## Point defects in crystals that contain sulfur: calculated distance to the site's neighbours, density of states near the Fermi level, change in volume per atom and substitution energy

The following table summarises the distance to the site's neighbours, density of states near the Fermi level, change in volume per atom and substitution energy obtained so far for 8 point defects in crystals that contain sulfur. Every value comes from a calculation with PBE+D3(BJ), run in VASP 6.6.1.

```
crystal    crystal structure                                                              defect  mean distance to neighbours (Å)  DOS within 0.4 eV of the Fermi level (states/eV per atom)  change in volume (%)  substitution energy (eV)
NbWSe2S2               P-6m2                                           F-doped, cell of 24 atoms                            2.287                                                      0.343                −1.092                      −1.9
NbSnS4                 P-3m1                                          In-doped, cell of 24 atoms                            2.566                                                      0.444                −0.973                       0.5
TaWS4                  P-6m2  Cr-doped, +1% biaxial strain in the (0001) plane, cell of 24 atoms                            2.369                                                      0.267                −0.551                       1.2
Ta2PdS6                 C2/m                                           P-doped, cell of 27 atoms                            2.523                                                      0.224                −0.542                       1.9
TiSeS                   P3m1                                          Bi-doped, cell of 36 atoms                            2.968                                                      0.368                 1.141                       1.5
Sn2TeSeS2               P3m1                                          Sb-doped, cell of 24 atoms                            2.862                                                      0.256                 2.114                       0.1
Pt2TeS3                 P3m1                                          Cl-doped, cell of 24 atoms                            2.614                                                      0.282                 2.244                       0.2
NbMoS4                  Pmma                                          Bi-doped, cell of 24 atoms                            2.653                                                      0.408                 4.378                       5.5
```

Among these crystals, Bi-doped NbMoS4 has the largest change in volume per atom, at 4.378 %, while F-doped NbWSe2S2 has the smallest, at −1.092 %. As the distance to the site's neighbours becomes larger, the change in volume per atom generally becomes larger as well, though a few crystals may depart from this pattern. The comparison between Bi-doped TiSeS and Cl-doped Pt2TeS3 runs the other way. Although the distance to the site's neighbours of Bi-doped TiSeS is larger, at 2.968 Å against 2.614 Å, its change in volume per atom is smaller, at 1.141 % against 2.244 %.

Defect energies are reported for neutral defects, with atoms exchanged against the pure elements.